The table below lists the band gap and effective electron mass of 19 crystals that contain oxygen, all calculated with r2SCAN+rVV10 in VASP.

```
crystal           structure  band gap (eV)  electron mass (mₑ)
W3MoO8                P-6m2          0.387                 0.6
In2Ge2O5              P-3m1          0.459                 0.2
ZnGeSn2O4                Pm          0.473                 0.6
MgSn5O6                P4mm          0.512                 0.4
MgGe5O6                Pmm2          0.731                 0.4
PdO2              CdI2 type          1.087                 0.7
ZnO               rock salt          1.521                 0.2
LaTiNO2          I2_12_12_1          1.611                 1.1
BiFeO3                 P4mm          1.632                 1.7
SnO2                 rutile          1.774                 0.2
ScAlO3     cubic perovskite          1.823                 0.6
LaNbPb2O6              Pmm2          2.067                 0.4
MgO                  P4/mmm          2.226                 0.4
PbZrO3     cubic perovskite          2.823                 0.3
Ge2O3                   R-3          3.139                 1.1
LaAlO3     cubic perovskite          3.995                 0.5
HfO2                 P2_1/c          4.590                 1.3
HfO2                   Pbcn          5.321                 1.0
MgSiO3                  R-3          7.127                 0.4
```

Comparing the effective electron mass with the band gap across the table reveals no consistent pattern.